Crystals that contain zinc: elastic constant C44 and bulk modulus

The elastic constant C44 and bulk modulus given here for 18 crystals that contain zinc are computed values. They come from LDA calculations carried out with CP2K 2026.2. Unlike the other columns, the mean atomic mass is not computed. It is fixed by the composition.

| crystal | structure | C44 (GPa) | mean atomic mass (u) | bulk modulus (GPa) |
|---|---|---|---|---|
| Zn2CdHgTe4 | P3m1 | 15.98 | 119.3 | 49.1 |
| ZnGeSb2 | I-42d | 39.10 | 95.4 | 55.4 |
| ZnAg | CsCl type | 69.62 | 86.6 | 128.6 |
| ZnSnSe2 | R3m | 10.81 | 85.5 | 32.1 |
| Zn2TeSe | P3m1 | 22.59 | 84.3 | 61.3 |
| Zn2CdSe3 | P3m1 | 21.10 | 80.0 | 64.9 |
| ZnSe2 | Pa-3 | 41.95 | 74.4 | 75.0 |
| ZnSe | zinc blende | 42.93 | 72.2 | 71.5 |
| ZnGa2SiAs4 | I-42m | 60.17 | 66.6 | 76.3 |
| ZnNi2Ge | Heusler | 84.62 | 63.8 | 191.8 |
| TiZn3 | Cu3Au type | 89.58 | 61.0 | 128.3 |
| Zn5HgS6 | P3m1 | 26.79 | 60.0 | 81.4 |
| ZnS | zinc blende | 51.73 | 48.7 | 87.0 |
| Zn2SiGeP4 | I-4 | 73.68 | 44.4 | 93.1 |
| ZnO | zinc blende | 64.40 | 40.7 | 158.2 |
| Mg2ZnCdO4 | P3m1 | 30.59 | 36.3 | 125.9 |
| ZnSeO4 | I4_1/a | 29.31 | 34.7 | 57.7 |
| ZnSiN2 | R-3m | 65.52 | 30.4 | 263.7 |

Of all crystals listed, ZnSiN2 has the highest bulk modulus (263.7 GPa). ZnSnSe2 has the lowest bulk modulus (32.1 GPa). There is a tendency for bulk modulus and elastic constant C44 to move in the same direction. Crystals with a higher bulk modulus mostly show a higher elastic constant C44.

An example against the trend is Mg2ZnCdO4. Its bulk modulus of 125.9 GPa exceeds the 76.3 GPa of ZnGa2SiAs4. Its elastic constant C44 of 30.59 GPa is nonetheless lower than that of ZnGa2SiAs4, which is 60.17 GPa. ZnSiN2 and TiZn3 form another exception. The bulk modulus of ZnSiN2 (263.7 GPa) is higher than that of TiZn3 (128.3 GPa). The elastic constant C44 of ZnSiN2 (65.52 GPa) is, however, lower than that of TiZn3 (89.58 GPa). TiZn3 and Mg2ZnCdO4 have nearly the same bulk modulus, at 128.3 GPa and 125.9 GPa. Their elastic constants C44 differ clearly, at 89.58 GPa and 30.59 GPa. 6 crystals in the table contain selenium. Their mean bulk modulus is 60.4 GPa. The remaining crystals average 119.9 GPa. For ZnO 158.2 GPa, ZnS 87.0 GPa, ZnSe 71.5 GPa, the bulk modulus decreases monotonically. The only change along the series is one element descending its group.